**Calculated maximum shift of a host atom, gap between filled and empty levels and defect formation energy of helium interstitials**

The table lists the maximum shift of a host atom, gap between filled and empty levels and defect formation energy of 14 helium interstitials. All values were calculated with r2SCAN in VASP 6.6.1.

| crystal | crystal structure | defect | max. shift of a host atom (Å) | gap between filled and empty levels (eV) | defect formation energy (eV) |
|---|---|---|---|---|---|
| CaH2 | Pnma | He interstitial, cell of 25 atoms | 0.242 | 3.48 | 1.402 |
| Al2Se3 | Cc | He interstitial, cell of 31 atoms | 0.212 | 2.52 | 0.605 |
| ZrMnO3 | R3c | He interstitial, cell of 41 atoms | 0.154 | 2.76 | 1.065 |
| Ga5As3N2 | Imm2 | He interstitial, cell of 31 atoms | 0.122 | 0.00 | 1.161 |
| Ba2ZrTe2S2 | I4/mmm | He interstitial, cell of 36 atoms | 0.102 | 0.29 | 0.579 |
| TiO2 | Pbcn | He interstitial, cell of 25 atoms | 0.088 | 2.97 | 1.817 |
| InCuSe2 | P-4m2 | He interstitial, cell of 33 atoms | 0.083 | 0.05 | 0.637 |
| SiO2 | P4_12_12 | He interstitial, cell of 25 atoms | 0.063 | 6.54 | 0.247 |
| Si2C3 | I-4m2 | He interstitial, cell of 51 atoms | 0.059 | 1.83 | 3.404 |
| SiC | zinc blende | He interstitial, cell of 55 atoms | 0.052 | 1.90 | 3.077 |
| GeO2 | I-42d | He interstitial, cell of 25 atoms | 0.046 | 4.53 | 0.256 |
| Si15Ge | Amm2 | He interstitial, cell of 33 atoms | 0.042 | 0.80 | 1.126 |
| AlGaIn6N8 | P3m1 | He interstitial, cell of 33 atoms | 0.035 | 0.80 | 1.158 |
| GaIn3P4 | P-43m | He interstitial, cell of 33 atoms | 0.028 | 1.27 | 0.692 |

- The gap between filled and empty levels and the maximum shift of a host atom show no clear relation in this table.
- Crystals that contain indium (3 of them) average 0.049 Å in maximum shift of a host atom, against 0.107 Å for the remainder.
- Of all entries, the He interstitial in CaH2 has the largest maximum shift of a host atom (0.242 Å) and the He interstitial in GaIn3P4 the smallest maximum shift of a host atom (0.028 Å).

All defects here are neutral, and their energies assume atoms are exchanged with the pure elements.